Here I collect 15 crystals that contain magnesium together with their density, longitudinal speed of sound and Young's modulus. All values come from my own MACE-MPA-0 calculations in MACE 0.3.16.

```
crystal            density (g/cm³)  longitudinal speed of sound (km/s)  Young's modulus (GPa)
Mg2Zn3Se5 (R3m)              4.229                                4.36                   56.7
MgHgTe2 (P3m1)               5.565                                3.05                   35.1
MgNb2O6 (C2/m)               4.347                                6.04                  113.4
Mg3ZnO4 (R-3m)               4.296                                7.99                  227.2
MgZnSiS4 (Imma)              3.072                                6.10                   73.5
MgCdTe2 (I-42d)              4.561                                3.26                   31.8
MgAgAsS3 (Cc)                3.641                                3.82                   36.4
Mg2Zn2CdCuO6 (Cm)            4.828                                5.70                   87.7
MgSn2PbO6 (R3)               7.026                                4.93                  122.1
Mg3Ag (Immm)                 3.680                                4.21                   42.0
MgBeO2 (Cm)                  2.850                                8.93                  162.7
Mg2InCuSe4 (P1)              4.295                                3.90                   42.6
MgCd4O5 (R-3m)               7.188                                5.16                  129.4
MgNi2Ge (Heusler)            6.830                                4.92                   87.6
Mg3CoO4 (Pm)                 3.341                                7.54                  127.9
```

If we sort the table by longitudinal speed of sound, MgHgTe2 comes at one end with 3.05 km/s and MgBeO2 at the other with 8.93 km/s. Broadly, I see Young's modulus and longitudinal speed of sound rising and falling together here, in the sense that a higher Young's modulus tends to come with a higher longitudinal speed of sound.

I would point to MgSn2PbO6 and MgZnSiS4 as a case that goes against this. Although MgSn2PbO6 has the higher Young's modulus (122.1 GPa, compared with 73.5 GPa), its longitudinal speed of sound (4.93 km/s) is lower than that of MgZnSiS4 (6.10 km/s). The mean longitudinal speed of sound is 6.61 km/s for the 7 crystals that contain oxygen and 4.20 km/s for all others.